Crystals of space group Pa-3: band gap, volume per atom and density

Calculated with PBEsol in Quantum ESPRESSO: band gap, volume per atom and density for 7 crystals of space group Pa-3.

| crystal | band gap (eV) | volume per atom (Å³) | density (g/cm³) |
|---|---|---|---|
| PdS2 | 0.00 | 16.73 | 5.64 |
| CuSe2 | 0.00 | 18.34 | 6.68 |
| CdS2 | 1.06 | 20.74 | 4.71 |
| CdTe2 | 0.28 | 30.10 | 6.76 |
| CdO2 | 1.23 | 12.50 | 6.39 |
| SiP2 | 0.00 | 15.35 | 3.25 |
| CdSe2 | 0.54 | 24.09 | 6.21 |

Between band gap and density the table shows no evident link. Mean band gap: 0.78 eV for the 4 crystals that contain cadmium, 0.00 eV for the others.